# A computational survey of mean nearest-neighbour distance, maximum zone-centre phonon frequency without LO shift and density in crystals that contain potassium

We report the mean nearest-neighbour distance, maximum zone-centre phonon frequency without LO shift and density of 9 crystals that contain potassium, calculated at the MACE-MPA-0+D3(BJ) level with MACE 0.3.16. Unlike the other columns, the mean atomic mass is determined by the formula and not by calculation.

```
crystal,structure,mean nearest-neighbour distance (Å),"max. phonon at Γ, no LO shift (cm⁻¹)",mean atomic mass (u),density (g/cm³)
RbK5I6,C2/m,3.4900,128.50,86.9,3.293
KSbS2,R-3m,2.8768,233.89,56.2,3.618
KCaF3,cubic perovskite,2.4141,408.19,27.2,2.551
KLiS2,P6_3/mmc,2.5641,437.16,27.5,2.073
KVF3,cubic perovskite,2.2729,481.68,29.4,3.300
KNa2AgO2,I4mm,2.2260,507.52,37.5,3.416
KLaTi2O6,I-42m,2.0864,809.86,37.0,5.180
K2CaH2Br2,P4/mmm,2.6607,1115.42,40.0,2.423
KNO2,Imm2,1.6556,1301.41,21.3,1.883
```

A larger mean nearest-neighbour distance is, for the most part, accompanied by a lower maximum zone-centre phonon frequency without LO shift. K2CaH2Br2 and KVF3 run counter to this tendency. The mean nearest-neighbour distance of K2CaH2Br2 (2.6607 Å) exceeds that of KVF3 (2.2729 Å), whereas the maximum zone-centre phonon frequency without LO shift of K2CaH2Br2 (1115.42 cm⁻¹) is higher than that of KVF3 (481.68 cm⁻¹). Of the crystals considered, RbK5I6 has the largest mean nearest-neighbour distance, at 3.4900 Å, whereas KNO2 has the smallest, at 1.6556 Å.